Calculated distance to the site's neighbours and density of states near the Fermi level of point defects in crystals that contain platinum

We calculated the distance to the site's neighbours and density of states near the Fermi level of 8 point defects in crystals that contain platinum with PBEsol, using VASP, and collected the results in the table.

```
crystal   crystal structure                                          defect  mean distance to neighbours (Å)  DOS within 0.4 eV of the Fermi level (states/eV per atom)
Co2Pt3Ir              P-3m1                                        8.33% Pd                            2.691                                                        1.2
Ni2Pt                 P-3m1  25% Ag, −3% biaxial strain in the (0001) plane                            2.679                                                        1.2
AlPt                  P2_13                      Ag-doped, cell of 32 atoms                            2.674                                                        0.1
PdPtSi2              Pmn2_1                                        12.5% Ga                            2.632                                                        0.2
Co3Ni4Pt             P4/mmm                                          25% Cu                            2.571                                                        1.2
PtBiTe                P2_13                                         12.5% W                            2.538                                                        0.5
MnCo6Pt              P4/mmm                                        8.33% Zn                            2.529                                                        1.3
NiPt3Si4                 Pm                      Ge-doped, cell of 32 atoms                            2.511                                                        0.3
```

The distance to the site's neighbours ranges from 2.511 Å for Ge-doped NiPt3Si4 up to 2.691 Å for Co2Pt3Ir with 8.33% Pd. In this table, density of states near the Fermi level and distance to the site's neighbours show no clear relation.